Defect formation energy and gap between filled and empty levels of point defects in crystals that contain nitrogen

We calculated the defect formation energy and gap between filled and empty levels of 11 point defects in crystals that contain nitrogen. The method was PBE, and the program was GPAW.

| crystal | crystal structure | defect | defect formation energy (eV) | gap between filled and empty levels (eV) |
|---|---|---|---|---|
| YScAlN3 | C2/m | O interstitial, cell of 37 atoms | 0.0 | 0.7 |
| Sc2AlInN4 | Pmmm | In-on-Sc antisite, cell of 32 atoms | 4.6 | 1.2 |
| AlN | wurtzite | N vacancy, cell of 47 atoms | 3.1 | 0.2 |
| Hf5SiN8 | F-43m | Hf vacancy (4-fold site), cell of 27 atoms | 11.7 | 0.0 |
| SiGeSnN4 | P2_1/m | Ge-on-Si antisite, cell of 28 atoms | 2.2 | 1.5 |
| YAlIn2N4 | P3m1 | In vacancy (site 2 of 2), +1.5% biaxial strain in the (0001) plane, cell of 31 atoms | 5.7 | 0.2 |
| ScAlInN3 | P3m1 | N interstitial, cell of 25 atoms | 3.5 | 0.0 |
| B2AsN | P-4m2 | As-on-N antisite, cell of 32 atoms | 0.1 | 0.2 |
| Si5GeN8 | R-3m | Si vacancy (4-fold site), cell of 27 atoms | 9.6 | 0.0 |
| Ge3Sn3N8 | P-6 | Sn vacancy, cell of 27 atoms | 7.7 | 0.1 |
| SiGe5N8 | I-4 | Ge vacancy (site 2 of 2), cell of 27 atoms | 7.6 | 0.0 |

As a rule, the defect formation energy is lower where the gap between filled and empty levels is larger. The rule does not always hold. The As-on-N antisite in B2AsN and the In-on-Sc antisite in Sc2AlInN4 are a counterexample. With 1.2 eV against 0.2 eV, the In-on-Sc antisite in Sc2AlInN4 has the larger gap between filled and empty levels. But its defect formation energy is higher: 4.6 eV, against 0.1 eV for the As-on-N antisite in B2AsN. The Sn vacancy in Ge3Sn3N8 and the N interstitial in ScAlInN3 also break the trend. The gap between filled and empty levels of the Sn vacancy in Ge3Sn3N8 is larger, at 0.1 eV against 0.0 eV. But the defect formation energy of the Sn vacancy in Ge3Sn3N8 is higher, at 7.7 eV against 3.5 eV. Split the table in two. The 4 crystals that contain silicon have a mean defect formation energy of 7.8 eV. The remaining ones average 3.5 eV. Of all crystals here, the Hf vacancy in Hf5SiN8 has the highest defect formation energy. Its value is 11.7 eV. The lowest defect formation energy belongs to the O interstitial in YScAlN3, with 0.0 eV. The defects are neutral. Their energies are for atoms exchanged with the pure elements.